The table below lists the density of states near the Fermi level, Fermi velocity and density of 9 crystals that contain rhenium, all calculated with LDA in VASP 6.6.1.

```
crystal	DOS within 0.2 eV of the Fermi level (states/eV per atom)	mean Fermi velocity (×10⁵ m/s)	density (g/cm³)
ReSeS (R3m)	0.650	3.679	9.28
TiFeNiRe (P4mm)	1.274	2.008	11.77
TiFeCoRe (P4mm)	1.319	1.778	11.83
TiFeRhRe (P4mm)	0.952	2.271	12.42
TiRe (Cmmm)	0.935	4.804	13.41
VRe (CsCl type)	0.480	5.339	14.72
NbRe2 (I4/mmm)	0.776	6.297	16.69
TaRe (Cmmm)	0.524	7.133	19.40
ReW (CsCl type)	0.860	6.468	20.44
```

The density is highest for ReW, at 20.44 g/cm³, and lowest for ReSeS, at 9.28 g/cm³. There is a general tendency in the table for the density to increase as the Fermi velocity increases. You can see an exception in ReSeS and TiFeCoRe: ReSeS has the higher Fermi velocity of the two, 3.679 ×10⁵ m/s compared with 1.778 ×10⁵ m/s, and still its density (9.28 g/cm³) is lower than that of TiFeCoRe (11.83 g/cm³). If we split the table into the 4 crystals that contain titanium and the remaining ones, the mean density is 12.36 g/cm³ for the first group and 16.11 g/cm³ for the second.

Volumes calculated with LDA are usually slightly smaller than measured, which makes the densities slightly too high.